Calculations with PBEsol in the unnamed code provided the maximum shift of a host atom and gap between filled and empty levels for the 12 point defects in crystals that contain zirconium in the following table.

| crystal | crystal structure | defect | max. shift of a host atom (Å) | gap between filled and empty levels (eV) |
|---|---|---|---|---|
| ZrHfO4 | P-42_1m | Hf-on-Zr antisite, cell of 24 atoms | 0.013 | 3.8 |
| ZrHf2N4 | Cmcm | Hf-on-Zr antisite, cell of 42 atoms | 0.020 | 0.0 |
| ZrHf2SeS5 | – | Se-on-S antisite (site 2 of 3), sheet, cell of 36 atoms | 0.024 | 0.8 |
| ZrHfTeS3 | – | S-on-Te antisite, sheet, cell of 36 atoms | 0.072 | 0.0 |
| ScZrAgSe4 | Imma | Sc vacancy, cell of 27 atoms | 0.166 | 0.0 |
| Mg4ZrHfO8 | C2/m | Hf-on-Mg antisite (4-fold site), cell of 28 atoms | 0.189 | 0.0 |
| K2ZrSb2S6 | P-3 | S-on-Sb antisite, cell of 33 atoms | 0.254 | 0.3 |
| ZrHfSO3 | Pmm2 | S vacancy, cell of 23 atoms | 0.272 | 0.7 |
| ZrHf2Si3N8 | P1 | Si-on-Hf antisite (site 1 of 2), cell of 28 atoms | 0.367 | 2.3 |
| ZrTiPb2O6 | Cm | Pb vacancy (site 1 of 2), cell of 29 atoms | 0.437 | 0.0 |
| ZrO2 | Pca2_1 | O interstitial, cell of 25 atoms | 0.631 | 3.4 |
| SrSc2ZrO6 | Pmc2_1 | Sc interstitial, cell of 41 atoms | 0.817 | 0.2 |

No clear connection between maximum shift of a host atom and gap between filled and empty levels appears in these data. A mean maximum shift of a host atom of 0.137 Å holds for the 7 crystals that contain hafnium, against 0.461 Å for all others. At 0.817 Å, the maximum shift of a host atom of the Sc interstitial in SrSc2ZrO6 is the largest in the table, while the Hf-on-Zr antisite in ZrHfO4 has the smallest, 0.013 Å.